## Volume per atom and density of crystals of two elements

Below are 11 crystals of two elements with their volume per atom and density. The values come from revPBE+D3(BJ) calculations run in VASP. Unlike the other columns, the mean atomic mass needs no calculation. The formula fixes it.

```
crystal,volume per atom (Å³),mean atomic mass (u),density (g/cm³)
MoS2 (R3m),16.40,53.4,5.402
GaAs (wurtzite),22.59,72.3,5.316
InSe (C2/m),25.14,96.9,6.400
CdSe (wurtzite),28.40,95.7,5.595
MnAs (NiAs type),14.93,64.9,7.222
ZrAs (P6/mmm),21.13,83.1,6.528
SnO2 (fluorite),11.15,50.2,7.482
WS2 (P6_3/mmc),16.67,82.7,8.233
LaP (rock salt),26.44,84.9,5.335
RbCl (rock salt),37.10,60.5,2.706
SnO2 (P4_2/mnm),12.40,50.2,6.727
```

Where the volume per atom is larger, the density is mostly lower. CdSe and GaAs go against this. Although CdSe has the larger volume per atom of the two (28.40 Å³ and 22.59 Å³), its density of 5.595 g/cm³ is higher than the 5.316 g/cm³ of GaAs. Although the atoms of CdSe take up more room than those of GaAs, CdSe is denser. This is because its mean atomic mass, 95.7 u, is higher than that of GaAs, 72.3 u. The density is highest for WS2, at 8.233 g/cm³, and lowest for RbCl, at 2.706 g/cm³. Compare MoS2 and WS2. Their volumes per atom nearly match at 16.40 Å³ and 16.67 Å³, while their densities are 5.402 g/cm³ and 8.233 g/cm³.